## Calculated minimum direct gaps of crystals of four elements

For 12 crystals of four elements, the minimum direct gaps were calculated with revTPSS using VASP, and the results are collected below. The geometries come from a prior relaxation with r2SCAN+rVV10. Unlike the calculated columns, the mean atomic mass comes from the formula.

```
crystal,structure,minimum direct gap (eV),mean atomic mass (u)
PtSnSe2S2,C2/m,1.08,89
Mo4Te4Se3S,Pm,0.98,97
TaSn2BiO6,Pmm2,1.66,72
Ge4TeSeS2,Pm,0.91,70
ScGe2SbS5,P3m1,0.85,52
CuCNO,Cm,2.64,26
Pb4TeSeS2,Pm,0.55,137
Sn4TeSeS2,Pm,0.84,93
ScTaSn2O6,Pmm2,2.08,56
PdAs6H12O4,C2/m,1.24,27
HfPt2SnSe8,P2/m,0.83,110
Mo4Te4Se3S,Cm,1.02,97
```

Values of minimum direct gap range from 0.55 eV for Pb4TeSeS2 to 2.64 eV for CuCNO. Crystals with a higher mean atomic mass tend to have a smaller minimum direct gap. The trend does not hold for PtSnSe2S2 and ScGe2SbS5, among others: PtSnSe2S2 has the higher mean atomic mass of the two (89 u against 52 u) but a larger minimum direct gap (1.08 eV against 0.85 eV). Grouping the crystals by whether they contain oxygen gives a mean minimum direct gap of 1.91 eV for the 4 that do and 0.88 eV for the others. Going down the group, the minimum direct gap falls at each step: Ge4TeSeS2 0.91 eV, Sn4TeSeS2 0.84 eV, Pb4TeSeS2 0.55 eV.